### Results for crystals that contain zinc: elastic constant C44, Young's modulus, elastic constant C33 and formation energy

The table below lists the elastic constant C44, Young's modulus, elastic constant C33 and formation energy of 11 crystals that contain zinc, calculated with SevenNet-l3i5 in SevenNet. These calculations leave open whether every crystal listed can be made, and several exist only on paper.

| crystal | C44 (GPa) | Young's modulus (GPa) | C33 (GPa) | formation energy (eV/atom) |
|---|---|---|---|---|
| ZnSiN2 (P3m1) | 67 | 208 | 341.8 | -0.50 |
| HfZnO3 (R3c) | 70 | 187 | 205.1 | -2.64 |
| MgZn4O5 (R-3m) | 54 | 168 | 278.0 | -1.58 |
| Zn7SeS6 (R3m) | 25 | 75 | 122.2 | -0.80 |
| Sc2ZnPbO6 (P-6m2) | 55 | 67 | 205.0 | -2.12 |
| Mg2Zn5SeS6 (R3m) | 20 | 65 | 114.2 | -0.95 |
| Zn4TeSeS2 (P-4m2) | 29 | 57 | 80.0 | -0.67 |
| Mg2ZnGeO4 (P4mm) | 1 | 51 | 22.8 | -1.82 |
| MgZn2CdSe4 (P3m1) | 14 | 45 | 87.7 | -0.80 |
| MgZnTe2 (P3m1) | 13 | 39 | 68.6 | -0.67 |
| ZnCd2HgTe4 (P3m1) | 11 | 34 | 66.2 | -0.38 |

Crystals with a higher elastic constant C33 tend to have a higher elastic constant C44 as well. One counterexample is Mg2Zn5SeS6, whose elastic constant C33 of 114.2 GPa is higher than that of Zn4TeSeS2 (80.0 GPa). Its elastic constant C44 of 20 GPa is nevertheless lower than the 29 GPa found for Zn4TeSeS2. A mean elastic constant C44 of 20 GPa is found for the 5 crystals that contain magnesium, compared with 43 GPa for the rest. The highest elastic constant C44 in the table belongs to HfZnO3 (70 GPa), the lowest to Mg2ZnGeO4 (1 GPa).